For 10 films with (110) faces that contain silicon I ran PBEsol calculations in VASP. The table shows the resulting minimum direct gap and ionisation energy. Before these calculations, the geometries had already been relaxed with PBE.

| crystal | crystal structure | film | minimum direct gap (eV) | ionisation energy (eV) |
|---|---|---|---|---|
| SiGe2Sn(110) | I-42d | 8.3 Å, H-capped | 1.10 | 4.6 |
| SiGe(110) | zinc blende | 7.9 Å, H-capped | 1.17 | 4.6 |
| Si5Te2S8(110) | – | 10 Å, Te at the surface | 1.68 | 5.8 |
| SnSiO4(110) | C222_1 | 15.8 Å | 2.61 | 8.3 |
| Si(110) | diamond | 3.9 Å, H-capped | 2.05 | 5.1 |
| SiO2(110) | C222_1 | 13.2 Å | 1.52 | 6.6 |
| SiGeO4(110) | C222_1 | 15.2 Å | 3.91 | 8.3 |
| HfSiO4(110) | I4_1/amd | 4.7 Å | 3.87 | 7.9 |
| SiS2(110) | – | 10 Å, S at the surface | 2.45 | 6.7 |
| SiC(110) | zinc blende | 15.5 Å, H-capped | 1.58 | 5.0 |

I get the largest minimum direct gap for SiGeO4(110), 3.91 eV, and the smallest minimum direct gap for SiGe2Sn(110), 1.10 eV. I see a tendency for a larger minimum direct gap to come with a higher ionisation energy, with a few entries that don't follow it. It doesn't hold for every pair. For Si(110) I get a minimum direct gap of 2.05 eV and an ionisation energy of 5.1 eV, for SiO2(110) a minimum direct gap of 1.52 eV and an ionisation energy of 6.6 eV, so Si(110) has the larger minimum direct gap but its ionisation energy is lower. I get a mean minimum direct gap of 2.98 eV for the 4 crystals that contain oxygen and 1.67 eV for all others.